For 9 films with (100) faces, the surface energy and maximum atomic spin moment were calculated in VASP at the PBE level and are listed below.

```
crystal        crystal structure   film  surface energy (J/m²)  max. spin moment of an atom (μB)
AlCo(100)                   Pmmn  8.0 Å                    1.9                              1.10
CoNiPd(100)                 I4mm  5.3 Å                    1.9                              2.00
PrSbTe(100)               P4/nmm  4.4 Å                    0.4                              2.04
CrMoO4(100)                 Cmmm  9.7 Å                    1.1                              2.74
MnPBr(100)                Pca2_1  5.8 Å                    0.0                              3.22
FePd3(100)                  Pmmn  4.4 Å                    1.4                              3.34
MnMo(100)                   Cmmm  6.2 Å                    2.6                              3.64
MnFeNiPd(100)               Ama2  4.3 Å                    1.5                              3.93
MnCdS2(100)               Pmn2_1  6.1 Å                    0.4                              4.29
```

Sorting by surface energy does not bring the maximum atomic spin moments into any recognisable pattern. At the top of the surface energy range sits MnMo(100) with 2.6 J/m². At the bottom is MnPBr(100) with 0.0 J/m².